Here you find 6 crystals of space group P4mm that contain ruthenium with their basal-plane product of resistivity and mean free path, c-axis Drude plasma energy, lattice parameter a and basal-plane phonon-limited resistivity at 300 K, each calculated with r2SCAN in the unnamed code.

| crystal | basal-plane product of resistivity and mean free path (×10⁻¹⁶ Ω m²) | c-axis Drude plasma energy (eV) | a (Å) | basal-plane phonon-limited resistivity at 300 K (μΩ cm) |
|---|---|---|---|---|
| TaAl3Ru2 | 18.18 | 1.96 | 3.07 | 40 |
| Al3NiPtRu | 10.11 | 3.56 | 3.03 | 10 |
| NiRuSi2 | 22.76 | 3.62 | 3.10 | 55 |
| Al3NiRhRu | 13.99 | 3.84 | 2.98 | 8 |
| Al3NiIrRu | 12.77 | 4.02 | 2.98 | 7 |
| Al3NiCuRu | 9.93 | 4.78 | 2.97 | 12 |

In general, a larger lattice parameter a goes with a larger basal-plane product of resistivity and mean free path in this table. The tendency breaks for Al3NiPtRu and Al3NiRhRu. With 3.03 Å against 2.98 Å, the lattice parameter a of Al3NiPtRu is larger, yet its basal-plane product of resistivity and mean free path (10.11 ×10⁻¹⁶ Ω m²) is smaller than that of Al3NiRhRu (13.99 ×10⁻¹⁶ Ω m²). The lattice parameter a ranges from 2.97 Å for Al3NiCuRu up to 3.10 Å for NiRuSi2.